## Effective electron mass, mean nearest-neighbour distance, minimum direct gap and effective hole mass of crystals of three elements

Using SIESTA with PBE+D3(BJ), we computed the effective electron mass, mean nearest-neighbour distance, minimum direct gap and effective hole mass of 11 crystals of three elements. The table gives the values.

```
crystal   structure  electron mass (mₑ)  mean nearest-neighbour distance (Å)  minimum direct gap (eV)  hole mass (mₑ)
Ca2BeF6        Immm               0.588                                1.987                    6.197            3.17
KAgO         I4/mmm               0.586                                2.277                    1.608            2.92
Li3AlH6         R-3               0.663                                1.768                    3.960            1.04
Li5BrCl4     I4/mmm               0.381                                2.502                    6.261            0.98
MgZn3O4        Amm2               0.229                                1.958                    1.475            0.79
MgZn3O4       P-43m               0.213                                1.982                    1.442            0.63
K5Sr2As3     I4/mmm               0.150                                3.335                    0.364            0.50
MgCdTe2        P3m1               0.122                                2.803                    1.476            0.32
AlInP2        P-4m2               0.313                                2.426                    1.825            0.26
AlIn7P8       P-42m               0.078                                2.506                    0.976            0.18
In2SeS          R3m               0.085                                2.620                    0.413            0.14
```

Crystals with a larger effective hole mass mostly had a larger effective electron mass as well, though not in every case. Comparing MgZn3O4 (P-43m) with AlInP2 gave an exception. MgZn3O4 (P-43m) had a larger effective hole mass, 0.63 mₑ against 0.26 mₑ, and still an effective electron mass that was smaller, 0.213 mₑ against 0.313 mₑ. Of the crystals in the table, Ca2BeF6 had the largest effective hole mass (3.17 mₑ) and In2SeS the smallest effective hole mass (0.14 mₑ).